### Calculated density of states near the Fermi level and work function of films that contain magnesium

All values in the table were calculated with PBE+D3(BJ) using GPAW. They cover the density of states near the Fermi level and work function of 7 films that contain magnesium. The structures used here come from an earlier relaxation with PBE.

| crystal | crystal structure | film | DOS within 0.2 eV of the Fermi level (states/eV per atom) | work function (eV) |
|---|---|---|---|---|
| MgAlAg2(110) | Heusler | 9.2 Å | 0.348 | 4.298 |
| Mg2Sb3(11-20) | P-3m1 | 7.2 Å | 0.442 | 4.448 |
| MgCu2SnSe4(100) | C2/m | 6.3 Å | 0.443 | 5.301 |
| MgCd3(111) | Cu3Au type | 10.3 Å | 0.445 | 3.934 |
| MgIn(101) | P4/mmm | 13.1 Å | 0.456 | 3.778 |
| MgIn3(100) | I4/mmm | 6.9 Å | 0.564 | 3.971 |
| Li3Mg2(100) | C2/m | 7.2 Å | 0.584 | 3.396 |

Where the work function is larger, the density of states near the Fermi level is usually lower. MgCu2SnSe4(100) and MgAlAg2(110) do not follow this: MgCu2SnSe4(100) has the larger work function (5.301 eV against 4.298 eV), but its density of states near the Fermi level is higher (0.443 states/eV per atom against 0.348 states/eV per atom). MgCu2SnSe4(100) marks the upper end of the work function range with 5.301 eV, and Li3Mg2(100) the lower end with 3.396 eV.